The table below lists the lattice parameter a and birefringence of 8 crystals of space group I4/m, calculated with PBEsol in VASP 6.6.1.

```
crystal     a (Å)  birefringence, extraordinary less ordinary index
Sr2ZrTiO6  5.6186                                            0.0196
Sr2TaAlO6  5.4997                                            0.0002
Ca2ZnMoO6  5.4274                                           -0.0125
Sr2ZnWO6   5.5607                                            0.0102
Ca2ZrTiO6  5.4882                                            0.0257
YAl4N5     6.6294                                            0.0277
Sr2TaInO6  5.6929                                            0.0282
Mg2ZrTiO6  5.4098                                            0.0021
```

A higher birefringence mostly goes together with a larger lattice parameter a in this table. The tendency does not hold for Ca2ZrTiO6 and Sr2ZnWO6: with 0.0257 the birefringence of Ca2ZrTiO6 is higher than the 0.0102 of Sr2ZnWO6, while the lattice parameter a of Ca2ZrTiO6, 5.4882 Å, is smaller than that of Sr2ZnWO6, 5.5607 Å. The birefringence does not follow a monotonic course in the series Mg2ZrTiO6 0.0021, Ca2ZrTiO6 0.0257, Sr2ZrTiO6 0.0196, even though only one element varies, down a group of the periodic table.